# Computed band gaps for crystals of space group P3m1 that contain tellurium

For 16 crystals of space group P3m1 that contain tellurium, the table lists band gaps. These are calculated values, obtained with PBEsol in Elk. Just to be clear, the mean atomic masses are not computed results but are simply derived from the formulae.

| crystal | mean atomic mass (u) | band gap (eV) |
|---|---|---|
| Mg2TeS | 52.1 | 1.538 |
| MgZnTe2 | 86.2 | 1.260 |
| Zn3CdTe4 | 102.4 | 0.885 |
| ZnCdTe2 | 108.2 | 0.717 |
| Zn3TeSeS | 72.5 | 0.328 |
| Zn6TeSe4S | 72.3 | 0.326 |
| HgPbTe2 | 165.7 | 0.304 |
| MgCdHgTe3 | 120.0 | 0.284 |
| MgHgTe2 | 120.0 | 0.261 |
| BaTiTe3 | 113.6 | 0.234 |
| Hg2TeSe | 151.9 | 0.000 |
| HgCdTe2 | 142.1 | 0.000 |
| HgZnTe2 | 130.3 | 0.000 |
| Cd3TeSeS | 96.0 | 0.000 |
| Hg4TeSe2S | 140.0 | 0.000 |
| Hg6TeSe4S | 139.9 | 0.000 |

The table suggests that the band gap tends to be smaller in crystals whose mean atomic mass is higher, at least as a rule. There are exceptions, such as HgPbTe2 compared with Cd3TeSeS. The mean atomic mass is higher for HgPbTe2, at 165.7 u rather than 96.0 u, and yet the band gap is larger, at 0.304 eV rather than 0.000 eV. Averaged over the 4 crystals that contain magnesium, the band gap is 0.836 eV. For the others it is 0.233 eV.

Measured band gaps are usually larger than those calculated with PBEsol. Whether all of these crystals can be made is not something calculations like these can settle. Some of them exist only on paper.